For 11 crystals of four elements, the mean nearest-neighbour distance, effective hole mass and formation energy were obtained from r2SCAN calculations in VASP 6.6.1 and are collected in the following table.

```
crystal      structure  mean nearest-neighbour distance (Å)  hole mass (mₑ)  formation energy (eV/atom)
MgGeSbAs           P-4                               2.5689            0.16                     -0.2299
ZnCdSi2As4         I-4                               2.4096            0.20                     -0.2307
In3AgP2Se2       P-4m2                               2.5828            0.17                     -0.4467
ZnCd2HgTe4          Pm                               2.7492            0.18                     -0.4529
AlCd2AgTe4       I-42m                               2.7067            0.33                     -0.5008
Pb5Te2SeS2        I4mm                               2.9371            0.30                     -0.5573
NaIn2AgSe4          Pc                               2.6292            0.38                     -0.7580
K3NaIn4Te8        P422                               3.0365            0.60                     -0.8519
Ti4PdPt3Si4      P-43m                               2.5319            0.74                     -0.9744
Mg7Te5SeS           Cm                               2.6530            0.72                     -1.1768
Mg4TiSiO8         P3m1                               1.8166            2.99                     -3.0732
```

In most cases, the formation energy is lower where the effective hole mass is larger. An exception is found for ZnCdSi2As4 and In3AgP2Se2. The effective hole mass of ZnCdSi2As4 is larger (0.20 mₑ against 0.17 mₑ), yet its formation energy is higher (-0.2307 eV/atom against -0.4467 eV/atom). When the crystals are grouped, the 3 that contain silicon show a mean effective hole mass of 1.31 mₑ, while the remainder show 0.35 mₑ.